**Listing of net spin moment per atom and band gap on the k-point mesh for crystals of space group C2**

We calculate net spin moment per atom and band gap on the k-point mesh for 15 crystals of space group C2 with PBE+U, using VASP, and list them below. Zero stands for any gap under 0.1 eV. Calculations like these leave open whether each crystal can actually be made. Some are purely hypothetical.

```
crystal       net moment per atom (μB)  gap on the k-point mesh (eV)
CsRb2Co3F9                       0.600                           3.0
VMnAgF6                          0.333                           2.1
Mn9Zn2CdO16                      0.179                           1.3
Li4FeOsO6                        0.167                           0.7
V4Co3O6F6                        0.158                           1.4
Ca7CoPb2O12                      0.136                           1.4
Li10CoSn3O12                     0.115                           2.1
V2ZnCuO7                         0.091                           0.7
Sr3Ni2Sn4O14                     0.087                           0.4
Na7V2Co3O12                      0.083                           0.0
Li4MnTeO6                        0.000                           1.7
MnZnTe3O8                        0.000                           2.6
BaScMn4O7                        0.000                           0.1
LiCoAs2O7                        0.000                           1.5
SrFeNiF7                         0.000                           3.5
```

Of the crystals listed, 12 contain oxygen. Their mean net spin moment per atom is 0.085 μB, that of the others 0.311 μB. The table shows no consistent connection between net spin moment per atom and band gap on the k-point mesh.